Listed: density, volume per atom, Young's modulus and maximum zone-centre phonon frequency without LO shift of 12 crystals of three elements. All values were calculated with PET-OMat-S in UPET 0.3.1.

| crystal | structure | density (g/cm³) | volume per atom (Å³) | Young's modulus (GPa) | max. phonon at Γ, no LO shift (cm⁻¹) |
|---|---|---|---|---|---|
| Fe2Co3Ni3 | Fmmm | 8.8 | 10.993 | 230.8 | 301.12 |
| Nb3VB4 | Pm | 7.0 | 11.029 | 462.3 | 653.91 |
| Si8GeC7 | Pm | 3.4 | 11.517 | 340.2 | 844.52 |
| AlNi2Cu2 | R-3m | 7.6 | 11.860 | 151.0 | 368.28 |
| Ga2InN3 | P3m1 | 6.2 | 13.169 | 209.6 | 666.14 |
| NiCu4Ag3 | Pmm2 | 9.5 | 13.890 | 86.8 | 215.51 |
| NiPtGe | Pm | 12.6 | 14.372 | 66.1 | 293.94 |
| YInN2 | P3m1 | 5.6 | 17.168 | 101.3 | 519.72 |
| ZrSiGe2 | Amm2 | 5.2 | 21.021 | 99.9 | 327.92 |
| MgGeAs2 | Pna2_1 | 4.0 | 25.648 | 64.9 | 281.64 |
| GaIn2Sb3 | Imm2 | 5.4 | 34.255 | 49.6 | 191.01 |
| Cs5Cd2As3 | I4/mmm | 4.9 | 38.101 | 20.1 | 127.01 |

The highest Young's modulus in the table is found for Nb3VB4 (462.3 GPa), the lowest for Cs5Cd2As3 (20.1 GPa). As a rule, the volume per atom falls as the Young's modulus rises in this table.

An exception is YInN2: its Young's modulus is higher than that of NiCu4Ag3 (101.3 GPa against 86.8 GPa), yet its volume per atom is larger (17.168 Å³ against 13.890 Å³). NiPtGe and MgGeAs2 have nearly the same Young's modulus (66.1 GPa and 64.9 GPa) but clearly different volumes per atom (14.372 Å³ and 25.648 Å³).